Crystals of space group I-4: density and lattice parameter a

Below are 9 crystals of space group I-4. Their density and lattice parameter a come from calculations with HISS in the unnamed code. The mean atomic mass is not a calculated result. It follows from the formula.

```
crystal     mean atomic mass (u)  density (g/cm³)  a (Å)
AlCu2BS4                      37             3.75  5.157
MgBeGe2As4                    60             4.54  5.610
Cu2ZnSnS4                     55             4.57  5.432
ZnCuAgSnS4                    60             4.69  5.572
ZnAg2SnS4                     66             4.77  5.822
LiGa2AgSe4                    71             4.95  5.936
Cu2ZnSnSe4                    78             5.62  5.711
MgBePb2As4                    93             6.07  5.849
ZnCu2PbSe4                    89             6.26  5.747
```

In most cases, a higher mean atomic mass goes with a larger lattice parameter a. There may be exceptions. Cu2ZnSnSe4 and ZnAg2SnS4 go against this trend. The mean atomic mass of Cu2ZnSnSe4 is higher (78 u against 66 u). But its lattice parameter a is smaller (5.711 Å against 5.822 Å). ZnCu2PbSe4 and LiGa2AgSe4 are also an exception. ZnCu2PbSe4 has the higher mean atomic mass (89 u against 71 u), but its lattice parameter a is smaller (5.747 Å against 5.936 Å).